## Computed gap between filled and empty levels and maximum atomic spin moment of point defects in crystals that contain selenium

The gap between filled and empty levels and maximum atomic spin moment shown here for 10 point defects in crystals that contain selenium come from mBJ calculations run in VASP 6.6.1. Before these calculations, all structures were relaxed with r2SCAN.

| crystal | crystal structure | defect | gap between filled and empty levels (eV) | max. spin moment of an atom (μB) |
|---|---|---|---|---|
| Sn2SeS3 | Imm2 | S vacancy (site 1 of 3), cell of 23 atoms | 0.195 | 0.0 |
| Mg5Te3Se2 | C2/m | Te vacancy (site 2 of 2), cell of 39 atoms | 0.064 | 0.0 |
| MgHgSe2 | P3m1 | Au-doped, cell of 36 atoms | 0.052 | 0.3 |
| MgZnSe2 | P3m1 | As-doped, cell of 36 atoms | 0.000 | 0.3 |
| Be4Se3S | P-43m | Be vacancy, cell of 63 atoms | 0.082 | 0.4 |
| Mg2SeS | P-4m2 | As-doped, cell of 32 atoms | 0.000 | 0.4 |
| BeSe | zinc blende | Ge-doped, cell of 54 atoms | 0.000 | 0.6 |
| Cr4AlCuSe8 | F-43m | C interstitial, cell of 29 atoms | 0.743 | 2.9 |
| Cr2CdSe4 | spinel | Pb-doped, cell of 28 atoms | 0.027 | 2.9 |
| NaCrSe2 | R-3m | Cd-doped, cell of 28 atoms | 0.213 | 3.0 |

Gap between filled and empty levels averages 0.328 eV among the 3 crystals that contain chromium and 0.056 eV among the others. Gap between filled and empty levels shows no clear dependence on maximum atomic spin moment here.